The following maximum atomic spin moment, maximum shift of a host atom and outward shift of the neighbours of 8 point defects in crystals that contain iron were calculated with VASP at the PBE level.

```
crystal,crystal structure,defect,max. spin moment of an atom (μB),max. shift of a host atom (Å),mean outward shift of neighbours (Å)
FeSi,P2_13,"Si vacancy, cell of 31 atoms",1.10,0.09,-0.036
FeNi3,I4/mmm,"Ni vacancy (site 1 of 2), cell of 31 atoms",2.86,0.06,-0.025
FeCo,CsCl type,"Fe vacancy, cell of 31 atoms",2.79,0.03,-0.014
FePd,P4/mmm,"Pd-on-Fe antisite, +1.2% biaxial strain in the (001) plane, cell of 32 atoms",3.06,0.04,0.031
FeAl2O4,spinel,"Fe vacancy, cell of 27 atoms",3.86,0.09,0.057
FeP2,Pnnm,"P-on-Fe antisite, cell of 24 atoms",0.47,0.14,0.110
FeHO2,Pnma,"Fe vacancy, cell of 31 atoms",3.65,0.40,0.155
Fe3PO7,R3m,"O vacancy (3-fold site), cell of 32 atoms",4.01,0.73,0.170
```

The maximum shift of a host atom of the O vacancy in Fe3PO7, 0.73 Å, is the largest maximum shift of a host atom listed, while that of the Fe vacancy in FeCo, 0.03 Å, is the smallest maximum shift of a host atom. Where the outward shift of the neighbours is larger, the maximum shift of a host atom is mostly larger too.

The tendency does not hold for the Pd-on-Fe antisite in FePd and the Si vacancy in FeSi. With a larger outward shift of the neighbours (0.031 Å against -0.036 Å), the Pd-on-Fe antisite in FePd still has a smaller maximum shift of a host atom (0.04 Å against 0.09 Å). For the 3 crystals that contain oxygen, the mean maximum shift of a host atom comes to 0.41 Å, while the other crystals give 0.07 Å.